## Point defects in crystals that contain sulfur, calculated change in volume per atom and distance to the site's neighbours

This table gives 10 point defects in crystals that contain sulfur with their change in volume per atom and distance to the site's neighbours, calculated in the unnamed code with r2SCAN+D3(BJ)-ATM.

| crystal | crystal structure | defect | change in volume (%) | mean distance to neighbours (Å) |
|---|---|---|---|---|
| Cd3SeS2 | P3m1 | Cl-doped, cell of 24 atoms | 2.38 | 2.766 |
| Ag2HgSiS4 | I-42m | In-doped, cell of 32 atoms | 0.89 | 2.614 |
| Hf3Te2S4 | P3m1 | Zr-doped, cell of 36 atoms | 0.11 | 2.588 |
| TiS2 | CdI2 type | Nb-doped, cell of 27 atoms | 0.08 | 2.452 |
| NbMo3S8 | P-6m2 | 4.17% P | -0.53 | 2.414 |
| HfS3 | P2_1/m | Nb-doped, cell of 48 atoms | -0.66 | 2.572 |
| ZrTiSe2S2 | P3m1 | As-doped, cell of 24 atoms | -0.71 | 2.542 |
| InS | Pnnm | Ge-doped, cell of 32 atoms | -1.31 | 2.525 |
| W2SeS3 | P3m1 | N-doped, cell of 24 atoms | -1.54 | 2.009 |
| CuAsS | Pnma | N-doped, cell of 24 atoms | -3.67 | 1.922 |

The largest distance to the site's neighbours belongs to Cl-doped Cd3SeS2 (2.766 Å), the smallest distance to the site's neighbours to N-doped CuAsS (1.922 Å). On the whole, change in volume per atom follows distance to the site's neighbours: the larger the distance to the site's neighbours, the larger the change in volume per atom, with exceptions.

Compare Nb-doped HfS3 and Nb-doped TiS2. Nb-doped HfS3 has a larger distance to the site's neighbours (2.572 Å vs 2.452 Å), but its change in volume per atom is smaller: -0.66 % vs 0.08 %. Likewise, As-doped ZrTiSe2S2 has a larger distance to the site's neighbours than NbMo3S8 with 4.17% P (2.542 Å vs. 2.414 Å) but a smaller change in volume per atom (-0.71 % vs. -0.53 %).